Poisson's ratio and mean nearest-neighbour distance were calculated for 12 crystals of space group Pnma with PET-OMat-S+D3(BJ) in UPET 0.3.1 and are collected below.

```
crystal,Poisson's ratio,mean nearest-neighbour distance (Å)
LaScSe3,0.2974,2.72
In2SeS,0.2660,2.57
ScSbSe3,0.2770,2.68
Li3NbO4,0.3056,1.90
Sb2Te3,0.3411,2.91
Na3LiGe4,0.3129,2.74
KBaI3,0.3353,3.42
SbAsSe3,0.3186,2.56
LaYSe3,0.3205,2.83
LaInSe3,0.3361,2.76
HgS,0.2814,2.39
HgSe,0.2898,2.54
```

In most rows a larger mean nearest-neighbour distance goes with a higher Poisson's ratio. In2SeS vs Li3NbO4: the mean nearest-neighbour distance of In2SeS is larger (2.57 Å vs 1.90 Å), its Poisson's ratio lower (0.2660 vs 0.3056). Contrary to the trend. The highest Poisson's ratio belongs to Sb2Te3 (0.3411) and the lowest to In2SeS (0.2660).